### Calculated band gap, Young's modulus and Debye temperature of crystals that contain phosphorus

Calculated band gap, Young's modulus and Debye temperature are tabulated for 14 crystals that contain phosphorus. Calculations were done with PBEsol in Quantum ESPRESSO.

\begin{tabular}{lrrr}
\hline
crystal & band gap (eV) & Young's modulus (GPa) & elastic Debye temperature (K) \\
\hline
AlGaBiP (P3m1) & 0.000 & 67 & 243.85 \\
Ga3SbAsP (Imm2) & 0.255 & 100 & 322.61 \\
SrCaPCl (P4/mmm) & 0.000 & 74 & 347.30 \\
GaInP2 (P-4m2) & 0.902 & 103 & 350.35 \\
LaScP2 (P4/mmm) & 0.000 & 127 & 393.42 \\
Al4As3P (Cm) & 1.580 & 101 & 402.93 \\
GaBSbP (P3m1) & 0.575 & 159 & 441.83 \\
Al2BAs2P (I-4m2) & 0.641 & 136 & 481.18 \\
Al3B2As3P2 (R3m) & 0.429 & 134 & 486.64 \\
YRu2P2 (I4/mmm) & 0.000 & 273 & 501.85 \\
Al6P5N (P31m) & 1.414 & 127 & 560.92 \\
Al3P2N (Cmc2\_1) & 1.823 & 146 & 605.16 \\
ScPO4 (Cmmm) & 1.215 & 321 & 873.14 \\
B6PN5 (R3) & 3.489 & 678 & 1617.25 \\
\hline
\end{tabular}

A larger band gap mostly goes with a higher Debye temperature here. Compare GaInP2 (band gap 0.902 eV, Debye temperature 350.35 K) with YRu2P2 (band gap 0.000 eV, Debye temperature 501.85 K). GaInP2 has the larger band gap, yet the lower Debye temperature.

PBEsol usually gives band gaps smaller than those measured.